**Calculated work function, surface energy, density of states near the Fermi level and mean nearest-neighbour distance of films with (10-10) faces**

Below are the work function, surface energy, density of states near the Fermi level and mean nearest-neighbour distance of 6 films with (10-10) faces. They were calculated with PBE. The program was the unnamed code.

```
crystal            crystal structure    film  work function (eV)  surface energy (J/m²)  DOS within 0.2 eV of the Fermi level (states/eV per atom)  mean nearest-neighbour distance (Å)
NbN(10-10)                 NiAs type  12.9 Å               3.611                    2.2                                                      0.462                                 2.18
AlW2N(10-10)                P6_3/mmc   7.4 Å               4.126                    2.5                                                      0.626                                 2.25
Ti2O(10-10)                CdI2 type  10.3 Å               3.598                    2.6                                                      1.244                                 2.08
TiNbAl2Ru4(10-10)               R-3m   5.0 Å               4.188                    2.7                                                      0.793                                 2.50
TaW2(10-10)                CdI2 type   7.9 Å               4.261                    3.4                                                      0.989                                 2.62
ZrTi2C3(10-10)                 P-3m1  11.0 Å               3.939                    3.8                                                      0.506                                 2.11
```

TaW2(10-10) has the largest work function in the table, at 4.261 eV. Ti2O(10-10) has the smallest, at 3.598 eV. The table shows a tendency. The work function mostly grows with the mean nearest-neighbour distance. Compare NbN(10-10) with ZrTi2C3(10-10). The mean nearest-neighbour distance is larger for NbN(10-10) (2.18 Å against 2.11 Å). The work function is smaller for NbN(10-10) (3.611 eV against 3.939 eV). This runs against the tendency.